### Results for crystals of space group P-4m2 that contain antimony, maximum zone-centre phonon frequency without LO shift, minimum optical phonon frequency, formation energy and lattice parameter a

The table lists the maximum zone-centre phonon frequency without LO shift, minimum optical phonon frequency, formation energy and lattice parameter a of 7 crystals of space group P-4m2 that contain antimony. All values were calculated with PBE+D4 in CP2K.

| crystal | max. phonon at Γ, no LO shift (cm⁻¹) | min. optical phonon at Γ (cm⁻¹) | formation energy (eV/atom) | a (Å) |
|---|---|---|---|---|
| B2SbAs | 676.0 | 156.55 | 0.240 | 3.54 |
| In4SbAsP2 | 305.1 | 49.93 | -0.127 | 4.33 |
| In2SbAs | 199.5 | 38.69 | -0.097 | 4.49 |
| Al2SbAs | 364.1 | 75.46 | -0.237 | 4.19 |
| In2SbP | 278.1 | 43.92 | -0.081 | 4.41 |
| Al4BiSb3 | 335.4 | 43.79 | -0.034 | 4.41 |
| Ga4BiSb3 | 250.9 | -88.86 | -0.047 | 4.41 |

- The lattice parameter a ranges from 3.54 Å for B2SbAs to 4.49 Å for In2SbAs.
- A tendency is seen between minimum optical phonon frequency and lattice parameter a. Where the minimum optical phonon frequency is higher, the lattice parameter a is mostly smaller.
- In2SbAs is an exception. Its minimum optical phonon frequency is higher than that of Ga4BiSb3 (38.69 cm⁻¹ against -88.86 cm⁻¹). Yet its lattice parameter a, 4.49 Å, is larger than that of Ga4BiSb3, 4.41 Å.

Some phonon frequencies in the table are listed as negative. These are imaginary frequencies, and they show that the structure is unstable in this form.